**Table of density, bulk modulus and Young's modulus for crystals of four elements**

Listed below are 8 crystals of four elements. For each, the density, bulk modulus and Young's modulus were obtained by calculation with PBE in GPAW 26.7.0. It should be kept in mind that these calculations say nothing about whether all of the crystals can be made. Several of them exist only on paper.

| crystal | structure | density (g/cm³) | bulk modulus (GPa) | Young's modulus (GPa) |
|---|---|---|---|---|
| KAg2PS4 | I-42m | 3.660 | 37.2 | 35 |
| NaLi2AgSe2 | P-4m2 | 3.888 | 35.9 | 37 |
| Cs2RbGaF6 | Fm-3m | 4.348 | 32.6 | 35 |
| CaGa2GeTe | P6_3mc | 4.639 | 39.5 | 61 |
| TiNbAlC | P-6m2 | 5.239 | 160.8 | 279 |
| Na2TaNbO6 | P4/m | 5.653 | 134.5 | 254 |
| Cd2Hg2SeS3 | Pmm2 | 6.077 | 49.2 | 43 |
| Si2GePb3C6 | P31m | 7.761 | 129.9 | 222 |

The density and the bulk modulus tend to rise together across the table. An exception is Cs2RbGaF6 compared with KAg2PS4. Although Cs2RbGaF6 has the higher density, 4.348 g/cm³ against 3.660 g/cm³, its bulk modulus of 32.6 GPa is lower than the 37.2 GPa of KAg2PS4.

Likewise, Cd2Hg2SeS3 has a higher density than TiNbAlC, at 6.077 g/cm³ compared with 5.239 g/cm³, but the bulk modulus of Cd2Hg2SeS3 (49.2 GPa) is lower than that of TiNbAlC (160.8 GPa). With respect to the density, the extremes are Si2GePb3C6 at 7.761 g/cm³ and KAg2PS4 at 3.660 g/cm³.